Take 19 films with (010) faces that contain tellurium. Their mean nearest-neighbour distance, surface energy and band gap, as listed below, were obtained from PBEsol calculations in VASP 6.6.1.

```
crystal,crystal structure,film,mean nearest-neighbour distance (Å),surface energy (J/m²),band gap (eV)
Pt6Te5S(010),Cm,17.5 Å,2.482,1.041,0.000
Sb2TeSeS(010),P2_1/m,4.1 Å,2.550,0.198,1.625
PdPtTe4(010),C2/m,4.0 Å,2.559,0.656,0.000
AgIrTe4(010),P2_1/c,6.6 Å,2.639,0.460,0.200
Cd5HgTe3Se3(010),Cm,6.7 Å,2.647,0.302,1.212
Bi3SbTe3S3(010),Cm,6.3 Å,2.651,0.343,0.836
Zn2CdHg3Te6(010),Cm,13.4 Å,2.678,0.189,0.947
Mg2ZnHg2Te5(010),Cm,6.8 Å,2.697,0.290,1.450
Sn2TeS(010),Cm,4.3 Å,2.699,0.224,1.110
Sb4Te5Se(010),C2/m,4.2 Å,2.720,0.266,1.132
BiSbTe2S(010),Pm,6.3 Å,2.723,0.446,0.000
CdHg2Te3(010),Imm2,13.8 Å,2.780,0.178,0.563
ZrTe(010),Pnma,7.5 Å,2.802,1.090,0.000
InTe(010),C2/m,8.8 Å,2.837,0.276,0.514
GeSnSb2Te5(010),Cm,9.1 Å,2.862,0.275,0.000
LaAsTe(010),Pnma,6.2 Å,2.907,1.049,0.000
SnPb2TeSe2(010),Immm,19.6 Å,2.968,0.416,0.000
Sn2Pb3Te3Se2(010),Imm2,9.4 Å,2.990,0.246,0.368
Cs2Te(010),Pnma,8.6 Å,3.606,0.209,1.449
```

Put the surface energy next to the band gap. Where the surface energy is higher, the band gap is mostly smaller. Compare Mg2ZnHg2Te5(010) with CdHg2Te3(010). The surface energy is 0.290 J/m² for Mg2ZnHg2Te5(010) and 0.178 J/m² for CdHg2Te3(010). The band gap is 1.450 eV for Mg2ZnHg2Te5(010) and 0.563 eV for CdHg2Te3(010). So here the trend breaks, since the band gap of Mg2ZnHg2Te5(010) is larger. The same thing happens with Cd5HgTe3Se3(010) and Sn2Pb3Te3Se2(010). Cd5HgTe3Se3(010) has a surface energy of 0.302 J/m², and Sn2Pb3Te3Se2(010) has 0.246 J/m². That gives Cd5HgTe3Se3(010) the higher surface energy. But in band gap it is 1.212 eV against 0.368 eV, so Cd5HgTe3Se3(010)'s band gap is larger.